## Density and mean nearest-neighbour distance in a set of crystals of space group P4/mmm

I calculated the density and mean nearest-neighbour distance of 11 crystals of space group P4/mmm with r2SCAN+D4 in VASP and list the results in the table below. The column of mean atomic masses reflects only the composition given by each formula, not the calculations.

| crystal | density (g/cm³) | mean atomic mass (u) | mean nearest-neighbour distance (Å) |
|---|---|---|---|
| Al3Cu | 4.165 | 36.1 | 2.6238 |
| K2BrCl | 2.791 | 48.4 | 3.3440 |
| Cs2IBr | 4.459 | 118.2 | 3.8172 |
| AgInTe2 | 7.387 | 119.5 | 2.9695 |
| Cd2SeS | 6.487 | 84.0 | 2.7803 |
| Mg6SbPN2 | 3.576 | 32.7 | 2.2737 |
| Sr2MgTeO6 | 5.486 | 42.3 | 2.0519 |
| InP2BrO4 | 5.156 | 40.1 | 2.1319 |
| InAu2Bi3 | 12.357 | 189.3 | 3.1632 |
| AgSbSe2 | 6.945 | 96.9 | 2.8011 |
| Li6BrClO2 | 2.684 | 18.9 | 2.0922 |

Crystals with a higher density tend to have a higher mean atomic mass as well. Compare Al3Cu and K2BrCl. The density of Al3Cu is higher (4.165 g/cm³ against 2.791 g/cm³), but its mean atomic mass is lower (36.1 u against 48.4 u), contrary to the tendency. Although the atoms of K2BrCl are heavier, it is the less dense of the two, because they take up more room: 28.785 Å³ per atom against 14.404 Å³ for Al3Cu. Since density is the mean atomic mass divided by the volume per atom, this larger volume fully accounts for the result.

Whether all of these crystals can actually be made is not addressed by the calculations, and some of them exist only on paper.